Calculated volume per atom and band gap of crystals of space group Ama2

Listed: volume per atom and band gap of 6 crystals of space group Ama2, computed with PBE in Quantum ESPRESSO. The mean atomic mass is given by the chemical formula alone and was not calculated.

```
crystal   volume per atom (Å³)  mean atomic mass (u)  band gap (eV)
MgZn2O3                  15.04                 33.84          1.622
SnPb2Se4                 30.99                121.28          1.278
SnPb2Te4                 37.34                149.07          0.568
KLi2AuO2                 15.97                 46.99          1.574
TiW3                     16.31                149.85          0.000
SnPb2S4                  27.66                 94.48          1.726
```

The volume per atom ranges from 15.04 Å³ for MgZn2O3 to 37.34 Å³ for SnPb2Te4. A larger volume per atom mostly goes with a higher mean atomic mass here.

Against this trend, the mean atomic mass of SnPb2Se4 (121.28 u) is lower than that of TiW3 (149.85 u), even though the volume per atom of SnPb2Se4 (30.99 Å³) is larger than that of TiW3 (16.31 Å³). The mean volume per atom is 32.00 Å³ for the 3 crystals that contain lead and 15.77 Å³ for all others. Down one group of the periodic table, with all else fixed, the volume per atom increases steadily: SnPb2S4 27.66 Å³, SnPb2Se4 30.99 Å³, SnPb2Te4 37.34 Å³.